Computed defect formation energy and outward shift of the neighbours for a set of point defects in crystals that contain germanium

The following table contains the calculated defect formation energy and outward shift of the neighbours for 15 point defects in crystals that contain germanium. All values were obtained with PBEsol in GPAW 26.7.0.

```
crystal	crystal structure	defect	defect formation energy (eV)	mean outward shift of neighbours (Å)
Ge3Sn3N8	Imm2	Ge vacancy (6-fold site), cell of 27 atoms	5.9	0.486
Ge3C	R3m	Ge-on-C antisite, cell of 28 atoms	0.3	0.322
GeC	P-6m2	Ge vacancy, cell of 35 atoms	3.0	0.226
BeGeTeC	I2_12_12_1	Be vacancy, +3% biaxial strain in the (010) plane, cell of 31 atoms	1.7	0.226
GeSb2Te3Se	–	Te-on-Se antisite, sheet, cell of 28 atoms	0.2	0.087
ZnGeAs2	I-42d	As-on-Ge antisite, cell of 32 atoms	1.0	0.071
Ge3As4	P31c	As-on-Ge antisite (site 2 of 2), cell of 28 atoms	0.2	0.070
Si5Ge3	Cm	Ge-on-Si antisite (site 2 of 5), cell of 32 atoms	0.0	0.040
MoSiGe	I4mm	Si vacancy, cell of 26 atoms	2.6	-0.007
Ga2GeTe4	–	Ga vacancy (site 1 of 2), sheet, cell of 27 atoms	1.5	-0.026
Co4Si3Ge	R3	Co vacancy (next to 6 Co, 1 Ge and 6 Si), cell of 31 atoms	1.5	-0.031
SiGe7	C2/m	Si-on-Ge antisite (site 5 of 5), cell of 32 atoms	0.0	-0.039
Si15Ge	Amm2	Si vacancy (site 6 of 8), cell of 31 atoms	3.4	-0.165
SiGeO4	C222_1	O vacancy (site 1 of 2), cell of 23 atoms	3.8	-0.281
Si3Ge4Sn	Pmm2	Si vacancy (site 2 of 2), cell of 31 atoms	2.3	-0.294
```

Within this table, the defect formation energy could not be predicted from the outward shift of the neighbours. A mean outward shift of the neighbours of -0.111 Å was found for the 7 crystals that contain silicon, against 0.183 Å for the others.

Only neutral defects were considered, with energies referenced to exchange of atoms with the pure elements.